Density and effective electron mass of crystals that contain boron: calculated values

The table lists the density and effective electron mass of 6 crystals that contain boron, calculated with rMS-RPBEl in VASP.

| crystal | density (g/cm³) | electron mass (mₑ) |
|---|---|---|
| InBN2 (P3m1) | 5.97 | 0.16 |
| Ga2BP3 (Imm2) | 3.89 | 0.34 |
| GaBN2 (P3m1) | 5.18 | 0.34 |
| LiAgB2S4 (I-4) | 3.49 | 0.44 |
| In2BP3 (Imm2) | 4.50 | 0.35 |
| AgBS2 (I-42d) | 4.65 | 0.38 |

The effective electron mass ranged from 0.16 mₑ for InBN2 to 0.44 mₑ for LiAgB2S4. Across the table, the effective electron mass mostly decreased where the density increased. The tendency did not hold for AgBS2 compared with Ga2BP3: with a higher density (4.65 g/cm³ against 3.89 g/cm³), AgBS2 had a larger effective electron mass, 0.38 mₑ against 0.34 mₑ.